**Birefringence, static permittivity, mean nearest-neighbour distance and refractive index of crystals of space group R-3c from calculation**

Using VASP with PBE, we calculated the birefringence, static permittivity, mean nearest-neighbour distance and refractive index of 15 crystals of space group R-3c, and the results are collected in the table.

```
crystal   birefringence, extraordinary less ordinary index  static relative permittivity  mean nearest-neighbour distance (Å)  long-wavelength refractive index
NaNO3                                              -0.2248                          5.65                                1.503                               1.5
MgCO3                                              -0.1944                          7.03                                1.463                               1.7
ScF3                                                0.0003                          8.38                                2.036                               1.5
CaCO3                                              -0.1882                          8.51                                1.517                               1.6
Cs4PbBr6                                            0.0136                          8.98                                3.312                               1.7
CdCO3                                              -0.2536                         10.18                                1.507                               1.8
Al2O3                                              -0.0083                         10.79                                1.874                               1.8
ZnCO3                                              -0.2553                         10.80                                1.468                               1.8
GaBO3                                              -0.1169                         11.14                                1.514                               1.9
LuBO3                                              -0.0921                         12.27                                1.558                               1.9
Ga2O3                                              -0.0274                         16.16                                1.955                               2.1
Sc2O3                                              -0.0831                         21.97                                2.079                               2.2
CdSiO3                                             -0.0219                         24.10                                1.921                               2.1
LaAlO3                                             -0.0208                         29.43                                2.036                               2.2
LaGaO3                                             -0.0714                         43.24                                2.087                               2.2
```

Among all entries, Cs4PbBr6 shows the largest mean nearest-neighbour distance (3.312 Å) and MgCO3 the smallest (1.463 Å). Sorting by birefringence shows a tendency: the higher the birefringence, the larger the mean nearest-neighbour distance, with some departures. Consider Al2O3 and Sc2O3. Although the birefringence of Al2O3 is higher (-0.0083 against -0.0831), its mean nearest-neighbour distance is smaller: 1.874 Å against 2.079 Å. The comparison of ScF3 with LaGaO3 runs against the tendency too: birefringence is 0.0003 for ScF3 and -0.0714 for LaGaO3, so ScF3 has the higher birefringence, but mean nearest-neighbour distance is 2.036 Å for ScF3 and 2.087 Å for LaGaO3, which makes it smaller for ScF3.